# Calculated mean nearest-neighbour distances of crystals that contain aluminium

Using PET-OMAD-S as implemented in UPET 0.3.1, we computed the mean nearest-neighbour distances of 14 crystals that contain aluminium. The table below summarizes these values. Unlike the other columns, the mean atomic mass comes from the formula rather than from the calculations.

```
crystal,structure,mean nearest-neighbour distance (Å),mean atomic mass (u)
TaNbAl6,P4/mmm,2.706,54
LiAl2Hg2,P4/nmm,2.713,92
AlGa2Sb3,Cm,2.647,89
Al3SbAs4,P-43m,2.505,63
Al3InAs4,I-42m,2.478,62
AlCu3,Pm-3n,2.366,54
Al5Ga,C2/m,2.832,34
Al5GaP6,Pmm2,2.365,33
GaAlP2,Cm,2.359,40
GaAl3As4,Amm2,2.457,56
Al4AsPN2,I-42m,2.074,30
Al5GaP6,Cm,2.363,33
Al3GaAs2N2,Fmm2,2.088,41
BaAlBO3F2,P-62c,1.732,33
```

The values of the mean nearest-neighbour distance span from 1.732 Å, found for BaAlBO3F2, to 2.832 Å, found for Al5Ga. In general, the mean nearest-neighbour distance is larger where the mean atomic mass is higher, although the trend is not strict. The trend does not hold for Al3InAs4 and Al5Ga. Although the mean atomic mass of Al3InAs4, 62 u, is higher than that of Al5Ga, 34 u, its mean nearest-neighbour distance is smaller, at 2.478 Å against 2.832 Å.